Calculated data: elastic constant C12, elastic constant C11 and Young's modulus of 13 crystals with the zinc-blende structure. Method: optB88-vdW. Program: CP2K.

```
crystal  C12 (GPa)  C11 (GPa)  Young's modulus (GPa)
CdSe            42         56                  36.15
AlSb            34         77                  75.15
SiSn            34         89                  91.28
ZnS             58         96                  80.50
GaP             52        123                 123.11
AlP             59        128                 125.70
SiGe            43        129                 132.86
SnC             73        191                 209.89
TiC            153        197                 118.07
AlN            146        286                 310.67
TaC            175        328                 230.12
BP              68        340                 365.99
SiC            121        393                 448.53
```

The series BP 68 GPa, AlP 59 GPa, GaP 52 GPa replaces one element by the next one down its group. The elastic constant C12 decreases every time. There is a tendency here. Crystals with a higher elastic constant C12 usually have a higher elastic constant C11. An example that breaks the trend is TiC, whose elastic constant C12 of 153 GPa is higher than the 68 GPa of BP, but whose elastic constant C11 of 197 GPa is lower than the 340 GPa of BP. Crystals that contain carbon number 4. On average their elastic constant C12 is 130 GPa. For the remaining crystals it is 60 GPa.